Table of effective electron mass, minimum direct gap, effective hole mass and volume per atom for crystals that contain tellurium

The following table holds calculated effective electron mass, minimum direct gap, effective hole mass and volume per atom for 7 crystals that contain tellurium. We run all calculations with LDA in CP2K.

| crystal | electron mass (mₑ) | minimum direct gap (eV) | hole mass (mₑ) | volume per atom (Å³) |
|---|---|---|---|---|
| ScSbTe3 (P3m1) | 1.58 | 0.862 | 0.680 | 33.7 |
| RbTe (Pbam) | 0.77 | 0.922 | 0.474 | 35.9 |
| Ag2SiTe3 (Cmc2_1) | 0.08 | 0.571 | 0.442 | 29.0 |
| Ga3Te2Se (C2/m) | 0.21 | 0.740 | 0.307 | 27.7 |
| MgCd4Te5 (R3m) | 0.07 | 0.880 | 0.182 | 33.5 |
| Ga6In2TeSe7 (P3m1) | 0.07 | 0.355 | 0.129 | 25.5 |
| ZnCd3Te2Se2 (Cm) | 0.05 | 0.402 | 0.116 | 28.8 |

In most cases, a larger minimum direct gap goes together with a larger volume per atom. The tendency does not hold for Ga3Te2Se and Ag2SiTe3. With 0.740 eV against 0.571 eV, Ga3Te2Se has the larger minimum direct gap, yet its volume per atom (27.7 Å³) is smaller than that of Ag2SiTe3 (29.0 Å³). For the 3 crystals that contain selenium, the mean volume per atom is 27.3 Å³. For all others it is 33.0 Å³. The volume per atom ranges from 25.5 Å³ for Ga6In2TeSe7 to 35.9 Å³ for RbTe.